# Calculated volume per atom and minimum direct gap of elemental crystals

The table below gives volume per atom and minimum direct gap for 8 elemental crystals, calculated with LDA using VASP 6.6.1.

```
crystal        volume per atom (Å³)  minimum direct gap (eV)
C (diamond)                    5.54                    5.614
C (I4/mmm)                     5.85                    4.535
Si (diamond)                  19.82                    2.528
S (P3_221)                    21.24                    1.836
Si (P6_3/mmc)                 19.80                    0.982
Ge (P4_32_12)                 20.26                    0.453
Se (P3_121)                   23.03                    0.235
Se (P3_221)                   23.01                    0.228
```

C (diamond) has the largest minimum direct gap in the table, at 5.614 eV. The smallest minimum direct gap belongs to Se (P3_221), at 0.228 eV. The volume per atom and the minimum direct gap mostly move in opposite directions: a larger volume per atom usually comes with a smaller minimum direct gap. Si (diamond) and Si (P6_3/mmc) are an example where the tendency fails: the volume per atom of Si (diamond) is larger (19.82 Å³ against 19.80 Å³), and still its minimum direct gap, 2.528 eV, is larger than the 0.982 eV found for Si (P6_3/mmc).